The table holds the ionisation energy, minimum direct gap and electron affinity of 8 films that contain selenium. All values are my own calculations with PBE, run in GPAW 26.7.0. Before these calculations I relaxed the structures with PBEsol.

| crystal | crystal structure | film | ionisation energy (eV) | minimum direct gap (eV) | electron affinity (eV) |
|---|---|---|---|---|---|
| Zn2TeSe(11-20) | P3m1 | 4.1 Å | 5.75 | 2.74 | 3.01 |
| ZnCdTeSe(11-20) | P3m1 | 6.4 Å | 5.58 | 1.95 | 3.63 |
| ZnSe(110) | zinc blende | 17.9 Å | 5.63 | 1.69 | 3.93 |
| ScTlSe2(11-20) | R-3m | 7.8 Å | 4.73 | 1.51 | 3.42 |
| NaBiSe2(11-20) | R3m | 7.4 Å | 5.11 | 1.51 | 3.60 |
| GeSe(11-20) | R3m | 11.7 Å | 4.69 | 0.74 | 4.01 |
| Bi3SbTe4Se2(010) | Cm | 8.6 Å | 4.42 | 0.53 | 4.01 |
| PdPtSe4(010) | P2_1/c | 11.8 Å | 4.55 | 0.42 | 4.38 |

On the whole, the minimum direct gap is larger where the ionisation energy is higher. An exception I find is ZnSe(110), whose ionisation energy (5.63 eV) is higher than that of ZnCdTeSe(11-20) (5.58 eV) while its minimum direct gap (1.69 eV) is smaller than that of ZnCdTeSe(11-20) (1.95 eV). The 3 crystals that contain zinc have a mean minimum direct gap of 2.13 eV, the others one of 0.94 eV. The minimum direct gap ranges from 0.42 eV for PdPtSe4(010) to 2.74 eV for Zn2TeSe(11-20).